Listed are 14 crystals that contain hafnium with their mean nearest-neighbour distance and minimum direct gap, as calculated in VASP with r2SCAN.

```
crystal                mean nearest-neighbour distance (Å)  minimum direct gap (eV)
HfSnS4 (Pc)                                          2.545                      1.0
HfPtSn (half-Heusler)                                2.745                      2.2
HfTiO4 (P4/mmm)                                      2.120                      1.8
ZrHf3S8 (P-42m)                                      2.508                      1.2
HfSi2C3 (I-4m2)                                      1.953                      0.6
SrHfS3 (P4mm)                                        2.581                      1.7
HfWSi2O8 (Imm2)                                      1.797                      0.7
ZrHf2GeO8 (Pm)                                       1.902                      4.6
Hf2SnPb3O9 (P4/mmm)                                  2.216                      3.0
Ba2SrHf3O9 (P4/mmm)                                  2.236                      4.5
Li2HfF6 (P-31m)                                      1.996                      8.5
HfNbNO3 (P2_1)                                       2.011                      2.9
HfSnS4 (Imma)                                        2.549                      0.8
Y2Hf2O7 (Fd-3m)                                      2.113                      3.9
```

The data gave no sign of a clear link between mean nearest-neighbour distance and minimum direct gap. Of the crystals listed, Li2HfF6 had the largest minimum direct gap, 8.5 eV, and HfSi2C3 the smallest minimum direct gap, 0.6 eV. Averaged over the 4 crystals that contain sulfur, the minimum direct gap was 1.2 eV. For the rest it was 3.3 eV. It remains open from these calculations whether all the crystals can be made. Several are only hypothetical.